We calculate maximum zone-centre phonon frequency without LO shift, minimum optical phonon frequency and mean nearest-neighbour distance for 9 crystals of space group R-3m that contain tellurium with r2SCAN+D3(BJ), using VASP 6.6.1, and list them below.

```
crystal,"max. phonon at Γ, no LO shift (cm⁻¹)",min. optical phonon at Γ (cm⁻¹),mean nearest-neighbour distance (Å)
BeTe,476,43.87,2.4500
P2Te2Se,331,60.60,2.6977
MgTe,261,63.16,2.7792
As2Te2Se,226,51.82,2.7995
ZrTe2,225,15.42,2.9023
In2Te3,155,-39.38,2.9332
Sb2Te3,175,48.14,3.0310
Bi2Te2Se,156,37.35,3.0524
Bi2Te3,146,38.73,3.0997
```

Across the table, maximum zone-centre phonon frequencies without LO shift and mean nearest-neighbour distances mostly move in opposite directions. Not every pair follows the rule. The maximum zone-centre phonon frequency without LO shift of Sb2Te3 is higher than that of In2Te3, 175 cm⁻¹ against 155 cm⁻¹, yet its mean nearest-neighbour distance, 3.0310 Å, is larger than that of In2Te3, 2.9332 Å. The mean nearest-neighbour distance ranges from 2.4500 Å for BeTe to 3.0997 Å for Bi2Te3.

Negative entries in the table mark imaginary frequencies. They show that this form of the structure is not stable.